# Comparison of band gap and volume per atom across crystals of space group Pm

Calculations with PBE+D3(BJ) in CP2K gave the band gap and volume per atom of the 10 crystals of space group Pm shown below.

```
crystal         band gap (eV)  volume per atom (Å³)
Ga3InAs3P               0.235                 23.68
CuAg5Sn2                0.000                 17.92
Si2Ge5C5                0.000                 13.25
CuAg5Ge2                0.000                 16.34
AlB7P2N6                0.000                 11.75
GaAlAs2                 0.908                 23.04
Bi4Sb4TeSe5S6           0.329                 26.37
Bi4S4I3Cl               1.444                 29.08
In2CuAg5                0.000                 17.33
Ba2SrPbI2Cl2F4          3.852                 25.35
```

The band gap and the volume per atom broadly increase together across the table. The trend does not hold for GaAlAs2 against Ga3InAs3P. Although GaAlAs2 has a larger band gap, 0.908 eV compared with 0.235 eV, its volume per atom of 23.04 Å³ is smaller than the 23.68 Å³ of Ga3InAs3P.